## Calculated effective electron mass, refractive index, static permittivity and band gap of crystals that contain nitrogen

The table below gives the effective electron mass, refractive index, static permittivity and band gap of 10 crystals that contain nitrogen, as calculated with PBEsol in VASP.

```
crystal           structure  electron mass (mₑ)  long-wavelength refractive index  static relative permittivity  band gap (eV)
YGaInN3                P3m1                 0.1                               3.1                          87.9          1.197
Ga3AlN4                Amm2                 0.2                               2.4                           9.9          2.200
Sr2BBrN2               R-3m                 0.4                               1.9                           7.8          2.386
YSc2InN4               R-3m                 0.4                               3.2                          51.7          0.640
Si5GeN8               F-43m                 0.4                               2.3                          12.5          3.415
B4PN3                    Pm                 0.4                               2.7                           9.5          0.701
AlGa2BN4               Amm2                 0.4                               2.3                          18.3          2.468
YAl2InN4               C2/m                 0.5                               2.8                          30.9          1.887
CuAg2Se2C3SN3            Cm                 0.5                               2.1                           6.2          1.801
HfNF           half-Heusler                 1.0                               2.5                          28.3          3.890
```

Of all crystals listed, YGaInN3 has the highest static permittivity, at 87.9, and CuAg2Se2C3SN3 the lowest, at 6.2. Where the refractive index is higher, the static permittivity is mostly higher too. Against this tendency, B4PN3 has a higher refractive index than AlGa2BN4 (2.7 against 2.3) and still a lower static permittivity (9.5 against 18.3). For the 3 crystals that contain indium, the mean static permittivity is 56.8. For the remaining ones, it is 13.2.